### Point defects in crystals that contain zinc, change in volume per atom and distance to the site's neighbours from calculation

The change in volume per atom and distance to the site's neighbours of 15 point defects in crystals that contain zinc were calculated with PBEsol in the unnamed plane-wave code and are tabulated below.

| crystal | crystal structure | defect | change in volume (%) | mean distance to neighbours (Å) |
|---|---|---|---|---|
| ZnO | zinc blende | Ag-doped, cell of 32 atoms | 1.588 | 2.203 |
| ZnInAsSe | R3m | Cd-doped, cell of 28 atoms | 1.399 | 2.662 |
| ZnGeAs2 | I-42d | Pb-doped, cell of 40 atoms | 1.650 | 2.672 |
| Zn5CdTe3Se3 | P3m1 | Cl-doped, cell of 36 atoms | 1.476 | 2.642 |
| Zn3CdHg4Te8 | R3m | Au-doped, cell of 48 atoms | -0.940 | 2.684 |
| ZnWO4 | P2/c | Ag-doped, cell of 24 atoms | 3.362 | 2.209 |
| Zn3Ni3Ge2 | Pmm2 | 25% Si | -1.314 | 2.566 |
| ZnSnSb2 | I-42d | S-doped, cell of 32 atoms | -1.433 | 2.561 |
| Cu2ZnSnS4 | I-4 | 6.25% I | 3.146 | 2.780 |
| ZnGeO3 | Pnma | S-doped, cell of 40 atoms | 3.626 | 2.236 |
| Sc4Zn2CuIr | R-3m | Y-doped, cell of 32 atoms | 1.366 | 2.903 |
| ZnGeSb2 | I-42d | Sn-doped, cell of 32 atoms | -0.261 | 2.619 |
| HfZn2 | cubic Laves | V-doped, cell of 24 atoms | -1.612 | 2.990 |
| ZnSnP2 | I-42d | Pt-doped, cell of 40 atoms | -1.632 | 2.305 |
| ZnIn2Se4 | I-4 | 25% Cd, +0.75% biaxial strain in the (001) plane | -1.547 | 2.620 |

V-doped HfZn2 has the largest distance to the site's neighbours in the table, at 2.990 Å, and Ag-doped ZnO the smallest, at 2.203 Å. No consistent connection between distance to the site's neighbours and change in volume per atom appears in the table. The distance to the site's neighbours of Pb-doped ZnGeAs2 (2.672 Å) is close to that of Au-doped Zn3CdHg4Te8 (2.684 Å), while the change in volume per atom is 1.650 % and -0.940 % respectively.